# Mean nearest-neighbour distance and band gap across crystals of three elements, as calculated

SIESTA calculations at the PBE level supplied the mean nearest-neighbour distance and band gap of the 6 crystals of three elements collected here. With PBE, calculated band gaps usually come out smaller than in measurements.

```
crystal,mean nearest-neighbour distance (Å),band gap (eV)
RbCd4As3 (R-3m),2.8291,0.000
NbAl2Ni (I-4m2),2.6938,0.000
Nb4C3N (P-6m2),2.2641,0.000
Y2In3N5 (I4/mmm),2.3438,0.231
SrMg2Sb2 (P-3m1),3.0066,1.168
NaLiH2 (P4/mmm),2.2466,3.696
```

Set against each other, the band gaps and mean nearest-neighbour distances of these crystals scatter without a clear pattern.